### A survey of crystals that contain germanium: computed band gap, formation energy and effective electron mass

Calculations with VASP at the PBE level supply the band gap, formation energy and effective electron mass of the 9 crystals that contain germanium assembled in the table. The mean atomic mass given in the table is not a calculated result but follows directly from the chemical formula.

```
crystal       structure  band gap (eV)  mean atomic mass (u)  formation energy (eV/atom)  electron mass (mₑ)
Ge3Sn3P6N2          P-6            0.5                 56.28                       0.100               0.161
Zn4SiGe2SnN8         P1            1.5                 41.60                      −0.266               0.179
SiGe2SnO8          Cmm2            1.4                 35.00                      −1.804               0.233
K2Na2GeSe4         Fddd            1.4                 56.97                      −0.947               0.251
ZrSi4GeN8           R3m            1.4                 27.73                      −0.676               0.334
Ba6SiGeO10        I-42m            3.1                 60.26                      −2.659               0.468
Zn5Ge3O8             Pm            1.5                 42.05                      −1.229               0.605
SiGeC14            Imm2            1.5                 16.80                       0.551               0.630
SiGeS4             P2_1            1.9                 38.16                      −0.379               1.269
```

The largest effective electron mass in the set belongs to SiGeS4 (1.269 mₑ), and the smallest to Ge3Sn3P6N2 (0.161 mₑ). On the whole, the effective electron mass and the band gap rise together: where the effective electron mass is larger, the band gap is usually larger too. One departure from the trend concerns ZrSi4GeN8 and Zn4SiGe2SnN8. Although the effective electron mass of ZrSi4GeN8 is larger, at 0.334 mₑ compared with 0.179 mₑ, its band gap is smaller, 1.4 eV against 1.5 eV. The comparison of SiGeC14 with Ba6SiGeO10 also breaks the pattern: with 0.630 mₑ against 0.468 mₑ, SiGeC14 has the larger effective electron mass of the two, while its band gap (1.5 eV) is smaller than that of Ba6SiGeO10 (3.1 eV).